Here we look at 7 crystals of space group P-3m1. Their effective hole mass and maximum zone-centre phonon frequency without LO shift were calculated in Quantum ESPRESSO 7.5 with PBEsol, and the table below shows the results.

| crystal | hole mass (mₑ) | max. phonon at Γ, no LO shift (cm⁻¹) |
|---|---|---|
| Be2CdN2 | 0.64 | 669.9 |
| Sc2GaInO6 | 0.69 | 647.0 |
| Li2ZrN2 | 0.50 | 628.1 |
| MgNi2O3 | 1.40 | 529.7 |
| SrCa2As2 | 0.49 | 215.8 |
| BaCa2Sb2 | 0.49 | 183.7 |
| SrAg2Te2 | 0.18 | 132.5 |

As for the maximum zone-centre phonon frequency without LO shift, the two ends of the range are marked by Be2CdN2 with 669.9 cm⁻¹ and by SrAg2Te2 with 132.5 cm⁻¹. There is a general tendency in the table for the maximum zone-centre phonon frequency without LO shift to increase as the effective hole mass increases. Contrary to this tendency, MgNi2O3 has a larger effective hole mass than Be2CdN2 (1.40 mₑ against 0.64 mₑ), while its maximum zone-centre phonon frequency without LO shift is lower (529.7 cm⁻¹ against 669.9 cm⁻¹).